For 9 crystals of four elements, the density, elastic constant C44 and band gap were calculated with r2SCAN. The program used was VASP 6.6.1. The table below shows the results. The column with the mean atomic mass was not calculated. It is obtained from the formula of each crystal.

| crystal | mean atomic mass (u) | density (g/cm³) | C44 (GPa) | band gap (eV) |
|---|---|---|---|---|
| Ga2CdPbAs4 (I-42m) | 94.8 | 6.011 | 39.7 | 0.0 |
| GaIn2Bi2P (I-4m2) | 124.7 | 6.520 | 29.8 | 0.0 |
| Ca6SiGeN2 (Fm-3m) | 36.9 | 2.775 | 45.3 | 0.0 |
| MgSnPbTe3 (P3m1) | 122.2 | 6.486 | 30.9 | 0.3 |
| BaTaNO2 (P4/mmm) | 72.9 | 8.742 | 131.4 | 0.7 |
| GaIn2AsP2 (I-4m2) | 72.7 | 4.896 | 45.9 | 0.8 |
| YScGaN3 (P3m1) | 40.9 | 5.760 | 58.6 | 1.2 |
| LaNbSi2O8 (I-4m2) | 34.7 | 4.854 | 56.1 | 2.7 |
| Ba2NbAlO6 (Fm-3m) | 49.1 | 6.429 | 136.5 | 3.5 |

As a rule of thumb for this table, the higher the elastic constant C44, the larger the band gap. Not every pair of crystals follows it. Ca6SiGeN2 and MgSnPbTe3 do not follow this tendency. Ca6SiGeN2 has the higher elastic constant C44 (45.3 GPa against 30.9 GPa), but its band gap is smaller (0.0 eV against 0.3 eV). For the 3 crystals that contain oxygen, the mean elastic constant C44 is 108.0 GPa, compared with 41.7 GPa for the others.

These calculations say nothing about whether every crystal listed can actually be made. Some are known only from calculations.